# Point defects in crystals that contain gold: change in volume per atom, density of states near the Fermi level and distance to the site's neighbours

This page collects calculated change in volume per atom, density of states near the Fermi level and distance to the site's neighbours for 6 point defects in crystals that contain gold. The calculations used r2SCAN in GPAW.

```
crystal  crystal structure                      defect  change in volume (%)  DOS within 0.4 eV of the Fermi level (states/eV per atom)  mean distance to neighbours (Å)
ZnAu             CsCl type                      25% In                   4.9                                                      0.246                            2.812
Li2GaAu              F-43m  Cd-doped, cell of 32 atoms                   1.8                                                      0.283                            2.792
InAu2Sb               Pmmn                      25% Pb                   1.7                                                      0.380                            2.993
YAuSn               P6_3mc                      25% Cd                   1.1                                                      0.298                            2.986
CuAuSn2               P3m1                    16.7% In                  -0.8                                                      0.323                            2.734
AuSn             NiAs type                      25% Ti                  -4.9                                                      0.535                            2.805
```

The density of states near the Fermi level ranges from 0.246 states/eV per atom for ZnAu with 25% In to 0.535 states/eV per atom for AuSn with 25% Ti. A higher density of states near the Fermi level mostly goes with a smaller change in volume per atom here. The tendency does not hold for InAu2Sb with 25% Pb compared with YAuSn with 25% Cd. InAu2Sb with 25% Pb has the higher density of states near the Fermi level, 0.380 states/eV per atom against 0.298 states/eV per atom. Its change in volume per atom of 1.7 % is still larger than the 1.1 % of YAuSn with 25% Cd.